Calculations with PET-OMAD-S in UPET 0.3.1 yield the elastic constant C12, formation energy and elastic constant C33 of 19 crystals of space group P3m1, which the table collects.

| crystal | C12 (GPa) | formation energy (eV/atom) | C33 (GPa) |
|---|---|---|---|
| HfTi2TaN4 | 163 | −1.74 | 504 |
| Zr2HfTaN4 | 152 | −1.78 | 450 |
| GaB2SbN2 | 782 | 0.06 | 333 |
| Al2GaIn3N6 | 104 | −0.50 | 329 |
| TiWSeS | 104 | −0.66 | 312 |
| GaBSbN3 | 178 | 0.05 | 307 |
| AlB2AsP2 | 58 | −0.15 | 282 |
| Ti3Ta2 | 152 | 0.10 | 238 |
| NbGaC2 | 142 | 0.41 | 221 |
| Al3As2P | 48 | −0.47 | 138 |
| Al6As5P | 45 | −0.45 | 136 |
| In2BSb2P | 37 | 0.22 | 132 |
| Ge11Sn | 36 | 0.03 | 123 |
| BeCd3TeSe3 | 40 | −0.51 | 104 |
| In3SbAs2 | 32 | −0.14 | 88 |
| Zn2CdHgTe4 | 35 | −0.31 | 83 |
| CaMg2BiAs | 31 | −0.73 | 63 |
| GaInSb2N4 | 77 | 0.30 | 59 |
| MgPbTeSe | 22 | −0.59 | 47 |

The highest elastic constant C12 in the table belongs to GaB2SbN2, the lowest elastic constant C12 to MgPbTeSe. As a tendency, the elastic constant C33 is higher in those crystals whose elastic constant C12 is higher. The tendency does not hold for GaInSb2N4 and In2BSb2P. Although GaInSb2N4 has a higher elastic constant C12 (77 GPa, compared with 37 GPa), its elastic constant C33 is lower: 59 GPa against 132 GPa. A mean elastic constant C12 of 257 GPa is found for the 5 crystals that contain gallium, compared with 68 GPa for the rest.